Calculations with RPBE in SIESTA gave the density, volume per atom and minimum direct gap of 7 crystals of space group R-3m. The table below shows the results.

```json
[
  {"crystal": "Zr3Hf2O10", "density (g/cm³)": 7.72, "volume per atom (Å³)": 11.3, "minimum direct gap (eV)": 3.65},
  {"crystal": "Pb2SeS", "density (g/cm³)": 7.30, "volume per atom (Å³)": 29.9, "minimum direct gap (eV)": 0.73},
  {"crystal": "KBiO2", "density (g/cm³)": 6.15, "volume per atom (Å³)": 18.9, "minimum direct gap (eV)": 1.68},
  {"crystal": "AlCuO2", "density (g/cm³)": 4.84, "volume per atom (Å³)": 10.5, "minimum direct gap (eV)": 2.61},
  {"crystal": "KSbO2", "density (g/cm³)": 4.46, "volume per atom (Å³)": 17.9, "minimum direct gap (eV)": 1.40},
  {"crystal": "Mg3ZnO4", "density (g/cm³)": 4.14, "volume per atom (Å³)": 10.1, "minimum direct gap (eV)": 3.08},
  {"crystal": "KAsO2", "density (g/cm³)": 3.90, "volume per atom (Å³)": 15.5, "minimum direct gap (eV)": 1.57}
]
```

Crystals with a larger minimum direct gap mostly have a smaller volume per atom. Zr3Hf2O10 and AlCuO2 are an exception. Zr3Hf2O10 has the larger minimum direct gap (3.65 eV against 2.61 eV). Yet its volume per atom is larger, at 11.3 Å³ against 10.5 Å³. Averaged over the 3 crystals that contain potassium, the minimum direct gap is 1.55 eV. Averaged over the others, it is 2.52 eV.